The table below lists the band gaps of 10 crystals with the rock-salt structure, calculated with rSCAN in GPAW 26.7.0. All structures were first relaxed with r2SCAN and then used unchanged in the calculations. Unlike the other columns, the mean atomic mass requires no calculation, as it is fixed by the formula.

| crystal | mean atomic mass (u) | band gap (eV) |
|---|---|---|
| GaN | 41.9 | 1.053 |
| BN | 12.4 | 1.362 |
| InN | 64.4 | 0.382 |
| SiC | 20.0 | 0.000 |
| AlN | 20.5 | 5.450 |
| ScN | 29.5 | 0.349 |
| NaI | 74.9 | 4.361 |
| InAs | 94.9 | 0.000 |
| ScP | 38.0 | 0.000 |
| LiI | 66.9 | 4.959 |

Within this set, knowing the band gap of a crystal says little about its mean atomic mass. Along BN 1.362 eV, AlN 5.450 eV, GaN 1.053 eV, InN 0.382 eV, in which a single element is replaced by the next one down its group, the band gap rises at some steps and falls at others.